Crystals of space group P2_1 that contain germanium: mean nearest-neighbour distance and density

For 19 crystals of space group P2_1 that contain germanium, the mean nearest-neighbour distance and density were calculated with MACE-MPA-0, using MACE, and the results are collected in the table. No calculation enters the mean atomic mass, which follows from the composition given by each formula.

```
crystal,mean nearest-neighbour distance (Å),mean atomic mass (u),density (g/cm³)
HfSi2GeO8,1.6875,36.27,3.286
NaAgGeS3,2.3642,49.95,3.368
SiGeN2O,1.7061,28.95,3.633
GeSnO4,1.8321,42.56,3.875
Ba2SiGeO6,1.8776,47.14,4.522
Zn2SiGeN4,1.8619,35.94,5.315
Co2GeSeS2,2.2940,55.60,6.242
CrFeSiGe,2.3265,52.14,6.953
Mn2SiGe,2.3569,52.65,6.965
Ni2SiGe,2.3833,54.53,7.483
CoNiSiGe,2.3698,54.59,7.721
Co2SiGe,2.3402,54.65,7.864
MnMoGe2,2.4910,74.04,8.270
NiRuSiGe,2.3884,65.12,8.357
CoRuSiGe,2.3636,65.18,8.438
CoNiGe2,2.4133,65.72,8.678
PdRuGe2,2.4966,88.19,9.828
CoIrSiGe,2.3840,87.97,11.354
IrMoGe2,2.4871,108.36,11.879
```

As a rule, where the density is higher, the mean atomic mass is higher too. The density of Zn2SiGeN4 is higher than that of NaAgGeS3, 5.315 g/cm³ compared with 3.368 g/cm³, and still its mean atomic mass is lower: 35.94 u for Zn2SiGeN4, 49.95 u for NaAgGeS3.

Although the atoms of NaAgGeS3 are heavier, it is the less dense of the two because they take up more room: 24.6 Å³ per atom against 11.2 Å³ for Zn2SiGeN4. Averaged over the 4 crystals that contain oxygen, the density is 3.829 g/cm³, and over the remaining ones it is 7.914 g/cm³.